**Computed minimum direct gaps of crystals that contain gallium**

The minimum direct gaps shown in the table for 9 crystals that contain gallium are not measured but computed, using PBE as implemented in CP2K 2026.2. The mean atomic mass requires no calculation of the crystal at all, since it follows from the formula.

```
crystal	structure	minimum direct gap (eV)	mean atomic mass (u)
GaPb2SbO6	P4/mmm	0.291	70.19
Li2GaRhO4	P-3m1	0.452	31.31
AlGaIn4P6	Cm	0.781	61.82
AlGa2In2P5	R3m	0.814	55.09
GaInSnO5	P2/m	1.201	47.91
Sc2Al3GaN6	Cm	1.455	27.05
ScAl2Ga3N6	P31m	2.599	32.68
Al2GaN3	P-3m1	3.715	27.62
Ga2P3H3O9	P6_3/m	5.125	22.32
```

The minimum direct gap ranges from 0.291 eV for GaPb2SbO6 up to 5.125 eV for Ga2P3H3O9, so these two crystals mark the smallest and the largest minimum direct gap in the table. The table suggests that the minimum direct gap runs against the mean atomic mass, so that a higher mean atomic mass generally goes along with a smaller minimum direct gap. A counterexample is provided by AlGa2In2P5, whose mean atomic mass of 55.09 u is higher than the 31.31 u of Li2GaRhO4, while its minimum direct gap (0.814 eV) is nevertheless larger than the 0.452 eV of Li2GaRhO4.